### Volume per atom and formation energy in crystals of three elements

We calculated the volume per atom and formation energy of 17 crystals of three elements. The method was r2SCAN+SOC. The program was the unnamed code. The results are collected in the table below.

<table>
<tr><th>crystal</th><th>volume per atom (Å³)</th><th>formation energy (eV/atom)</th></tr>
<tr><td>Si2Ge5Sn (P3m1)</td><td>23.46</td><td>0.0625</td></tr>
<tr><td>MgZnSn (half-Heusler)</td><td>21.58</td><td>−0.1230</td></tr>
<tr><td>Mg2PtSn (P6_3/mmc)</td><td>19.42</td><td>−0.5873</td></tr>
<tr><td>GaCd3N (Pm-3m)</td><td>19.17</td><td>0.4878</td></tr>
<tr><td>ThCu2Ge2 (P4/nmm)</td><td>17.55</td><td>−0.5161</td></tr>
<tr><td>AlInC (half-Heusler)</td><td>16.43</td><td>1.1846</td></tr>
<tr><td>Li2AuP (P6_3/mmc)</td><td>15.19</td><td>−0.6575</td></tr>
<tr><td>Ti2AlC (R-3m)</td><td>13.93</td><td>−0.7816</td></tr>
<tr><td>TiZnRh2 (Heusler)</td><td>13.81</td><td>−0.8556</td></tr>
<tr><td>TiNbC (P3m1)</td><td>13.54</td><td>−0.6696</td></tr>
<tr><td>Hf4CN2 (I4/mmm)</td><td>13.52</td><td>−1.4258</td></tr>
<tr><td>TiV2Si6 (C222)</td><td>12.96</td><td>−0.4812</td></tr>
<tr><td>Hf3TaC4 (Pm-3m)</td><td>12.05</td><td>−1.0588</td></tr>
<tr><td>ScTaN2 (P6_3/mmc)</td><td>10.71</td><td>−1.8683</td></tr>
<tr><td>Ta5Mo3N8 (Amm2)</td><td>10.39</td><td>−0.8788</td></tr>
<tr><td>TaMo3N4 (P-6m2)</td><td>10.19</td><td>−0.6935</td></tr>
<tr><td>TiMoN2 (P6_3/mmc)</td><td>9.81</td><td>−1.0762</td></tr>
</table>

The volume per atom and the formation energy tend to move together. Where the volume per atom is larger, the formation energy is usually higher too. A few crystals may not follow this. The trend has exceptions, and Hf4CN2 and TaMo3N4 are one example. Hf4CN2 has a larger volume per atom than TaMo3N4 (13.52 Å³ versus 10.19 Å³). Still, the formation energy of Hf4CN2 is lower (−1.4258 eV/atom versus −0.6935 eV/atom). The formation energy is highest for AlInC. Its value is 1.1846 eV/atom. The formation energy is lowest for ScTaN2. Its value is −1.8683 eV/atom. The table contains 4 crystals that contain tantalum. For these, the mean formation energy comes to −1.1248 eV/atom. For all others it comes to −0.4184 eV/atom.